Formation energy and volume per atom across crystals that contain germanium

Using VASP 6.6.1 at the r2SCAN+rVV10 level, we have calculated the formation energy and volume per atom of 8 crystals that contain germanium, and the table below sets them side by side. The mean atomic mass listed in the table follows from the formula of each crystal and does not depend on the calculations.

```
crystal        structure  formation energy (eV/atom)  mean atomic mass (u)  volume per atom (Å³)
ZrTiGe2O8          I-4m2                       −2.64                  34.4                 11.22
Ti3GeC2         P6_3/mmc                       −1.01                  40.0                 12.22
CdGeO2              P4mm                       −1.01                  54.3                 13.74
Ge3SnTeSe3            Pm                       −0.19                  87.6                 25.94
Ge3PbTe4              Pm                       −0.12                 116.9                 29.31
SiGe3Sn2            P3m1                        0.11                  80.6                 26.09
GePb         zinc blende                        0.26                 139.9                 31.44
Hf3Ge2Pb3C4         P3m1                        0.45                 112.5                 19.75
```

In the table, Hf3Ge2Pb3C4 has the highest formation energy and ZrTiGe2O8 the lowest, with values of 0.45 eV/atom and −2.64 eV/atom respectively. In most cases, a crystal with a higher formation energy also has a higher mean atomic mass, though this should be read as a tendency rather than a strict rule. SiGe3Sn2 is one case that doesn't fit. Its formation energy of 0.11 eV/atom is higher than the −0.19 eV/atom of Ge3SnTeSe3. Its mean atomic mass of 80.6 u is lower than the 87.6 u of Ge3SnTeSe3. Among the crystals, 3 contain lead. Their formation energy averages 0.20 eV/atom, and that of the others averages −0.95 eV/atom.